## Exercise: change in volume per atom and distance to the site's neighbours across point defects in crystals that contain tungsten

The table below lists the calculated change in volume per atom and distance to the site's neighbours of 14 point defects in crystals that contain tungsten, obtained with PET-OMat-S+D3(BJ) in UPET 0.3.1.

| crystal | crystal structure | defect | change in volume (%) | mean distance to neighbours (Å) |
|---|---|---|---|---|
| W4Te2SeS5 | Cm | 25% Ta | 0.49 | 2.48 |
| W2Mo2Se3S5 | P3m1 | 16.7% I | 1.33 | 2.80 |
| W2Mo3Se7S3 | Cm | P-doped, cell of 30 atoms | -0.32 | 2.44 |
| WMoS4 | P-6m2 | 11.1% Sb, +2.25% biaxial strain in the (0001) plane | -0.02 | 2.57 |
| W2SeS3 | Pmm2 | Bi-doped, cell of 24 atoms | 2.30 | 2.85 |
| WMo3Se7S | P3m1 | I-doped, cell of 36 atoms | 1.16 | 2.73 |
| WMo3Se5S3 | P3m1 | As-doped, cell of 36 atoms | -0.05 | 2.56 |
| WS2 | R3m | In-doped, cell of 48 atoms | 1.45 | 2.56 |
| W2Se3S | Pmn2_1 | 16.7% Sb | 2.68 | 2.78 |
| WMoSe4 | P-3m1 | Br-doped, cell of 36 atoms | 0.30 | 2.61 |
| WSeS | P3m1 | As-doped, cell of 36 atoms | 0.24 | 2.56 |
| W2TeSe3 | P3m1 | I-doped, cell of 36 atoms | 0.17 | 2.73 |
| WSe2 | P6_3/mmc | Li-doped, cell of 54 atoms | -0.08 | 2.56 |
| WMoSeS3 | P3m1 | Fe-doped, cell of 24 atoms | -1.19 | 2.31 |

If the rows are compared pairwise, the one with the larger distance to the site's neighbours usually also has the larger change in volume per atom. Compare I-doped W2TeSe3 with In-doped WS2. With 2.73 Å against 2.56 Å, I-doped W2TeSe3 has the larger distance to the site's neighbours, and still its change in volume per atom is smaller: 0.17 % against 1.45 %.